Density and maximum zone-centre phonon frequency without LO shift computed for crystals of space group Imm2

The table below lists the density and maximum zone-centre phonon frequency without LO shift of 8 crystals of space group Imm2, calculated with MACE-MPA-0 in MACE.

| crystal | density (g/cm³) | max. phonon at Γ, no LO shift (cm⁻¹) |
|---|---|---|
| NbWMoSi6 | 7.2 | 395.4 |
| PtWSe2S2 | 7.6 | 353.4 |
| Al3CoNi | 5.0 | 345.6 |
| AlBi3O6 | 8.3 | 615.4 |
| BaSrSn2Se6 | 5.2 | 157.3 |
| SbAsTe2Se | 6.3 | 152.0 |
| Zn6CdO7 | 5.6 | 513.8 |
| ZrTiPb2O6 | 7.7 | 759.2 |

In general, the higher the density, the higher the maximum zone-centre phonon frequency without LO shift, although the trend is not strict. An exception: PtWSe2S2 has a higher density than Zn6CdO7 (7.6 g/cm³ and 5.6 g/cm³), but the maximum zone-centre phonon frequency without LO shift of PtWSe2S2, 353.4 cm⁻¹, is lower than that of Zn6CdO7, 513.8 cm⁻¹.